Calculations with PBEsol in Quantum ESPRESSO 7.5 give the mean nearest-neighbour distance and work function of the 9 films with (111) faces shown in the table.

```json
[
  {"crystal": "Fe(111)", "crystal structure": "bcc", "film": "11.3 Å", "mean nearest-neighbour distance (Å)": 2.362, "work function (eV)": 4.047},
  {"crystal": "Mo(111)", "crystal structure": "bcc", "film": "5.4 Å", "mean nearest-neighbour distance (Å)": 2.507, "work function (eV)": 4.099},
  {"crystal": "Cu3Pt(111)", "crystal structure": "Cu3Au type", "film": "8.5 Å", "mean nearest-neighbour distance (Å)": 2.560, "work function (eV)": 5.100},
  {"crystal": "Nb(111)", "crystal structure": "bcc", "film": "5.7 Å", "mean nearest-neighbour distance (Å)": 2.615, "work function (eV)": 3.712},
  {"crystal": "Au(111)", "crystal structure": "bcc", "film": "5.6 Å", "mean nearest-neighbour distance (Å)": 2.645, "work function (eV)": 5.406},
  {"crystal": "MgScPt2(111)", "crystal structure": "–", "film": "8 Å, Pt at the surface", "mean nearest-neighbour distance (Å)": 2.731, "work function (eV)": 3.787},
  {"crystal": "Pd(111)", "crystal structure": "fcc", "film": "4.5 Å", "mean nearest-neighbour distance (Å)": 2.745, "work function (eV)": 5.371},
  {"crystal": "Pt(111)", "crystal structure": "fcc", "film": "9.0 Å", "mean nearest-neighbour distance (Å)": 2.758, "work function (eV)": 5.813},
  {"crystal": "Sc(111)", "crystal structure": "–", "film": "8 Å, Sc at the surface", "mean nearest-neighbour distance (Å)": 3.137, "work function (eV)": 3.563}
]
```

Plotting the mean nearest-neighbour distance against the work function for these entries gives no recognizable trend.